Computed elastic constant C11, band gap and Poisson's ratio, crystals that contain calcium

We calculate the elastic constant C11, band gap and Poisson's ratio of 14 crystals that contain calcium with PBEsol, using the unnamed code, and collect the results in the table below.

| crystal | structure | C11 (GPa) | band gap (eV) | Poisson's ratio |
|---|---|---|---|---|
| BaCa3 | Fm-3m | 19.9 | 0.0 | 0.2621 |
| Ca2AlAgS4 | I-42m | 57.5 | 1.9 | 0.4540 |
| CaLiGa | P-6m2 | 61.0 | 0.0 | 0.2938 |
| SrCaSb | I4/mmm | 62.3 | 0.0 | 0.2010 |
| CaCdBiF | P4/nmm | 88.8 | 0.2 | 0.3245 |
| CaInAsO | P6_3mc | 114.0 | 0.8 | 0.2841 |
| Ca3Ag3SbP2 | P-62m | 124.5 | 0.0 | 0.2574 |
| CaLa2Se4 | I-42d | 126.6 | 1.6 | 0.2668 |
| Ba2CaWO6 | I4/m | 199.2 | 2.9 | 0.3412 |
| CaPd5 | P6/mmm | 206.2 | 0.0 | 0.3072 |
| Ca2MgO3 | P-3m1 | 225.4 | 4.0 | 0.2345 |
| CaBiAsO6 | P312 | 231.0 | 1.7 | 0.2916 |
| Ca2Cr2O5 | P4/mmm | 248.8 | 0.0 | 0.3219 |
| SrCaNb2O6 | Fm-3m | 388.2 | 0.0 | 0.3212 |

The table places Ca2AlAgS4 at one end of the Poisson's ratio range, with 0.4540, and SrCaSb at the other, with 0.2010. Across the table, band gap and Poisson's ratio vary without a clear pattern between them.